## Table of Poisson's ratio, volume per atom and bulk modulus for crystals that contain manganese

Calculated Poisson's ratio, volume per atom and bulk modulus (method SevenNet-l3i5, code SevenNet 0.13.0) are tabulated for 18 crystals that contain manganese.

| crystal | Poisson's ratio | volume per atom (Å³) | bulk modulus (GPa) |
|---|---|---|---|
| V2MnFe (P4/mmm) | 0.4208 | 11.8 | 246.3 |
| MnCu3O4 (Fmmm) | 0.4198 | 11.6 | 128.6 |
| Mn3In4Ni8Re (Pm-3m) | 0.4190 | 13.9 | 142.5 |
| NbMnInCo (F-43m) | 0.4139 | 14.8 | 144.1 |
| MnZnAs (P4/nmm) | 0.4111 | 16.1 | 90.2 |
| Mn3AlNi4 (Im-3m) | 0.3891 | 12.3 | 161.5 |
| MnNiP2 (P-3m1) | 0.3784 | 12.5 | 161.1 |
| MnB2 (P6/mmm) | 0.3719 | 7.5 | 215.9 |
| Mn5B2 (C2/c) | 0.3692 | 9.4 | 261.0 |
| MgMnCo2Ag2 (P2_1/m) | 0.3466 | 14.6 | 103.7 |
| MnFePd6 (Fm-3m) | 0.3247 | 14.8 | 169.8 |
| MnCoNi6 (Pmm2) | 0.3118 | 11.0 | 180.8 |
| MnFe6Co (P4/mmm) | 0.2929 | 11.4 | 125.9 |
| Mn2CoNi (P2/m) | 0.2822 | 10.5 | 263.2 |
| MnFeCo6 (Fm-3m) | 0.2801 | 11.0 | 141.1 |
| MnCo4Ni3 (P-4m2) | 0.2682 | 11.1 | 162.5 |
| MnCoNi2 (P2/m) | 0.2570 | 11.1 | 150.3 |
| Ba2MnCdO4 (P4/mmm) | 0.2410 | 17.9 | 51.9 |

In this set, knowing the volume per atom gives no useful indication of the Poisson's ratio. MnCu3O4 and MnFe6Co have nearly the same volume per atom (11.6 Å³ and 11.4 Å³) but clearly different Poisson's ratios (0.4198 and 0.2929).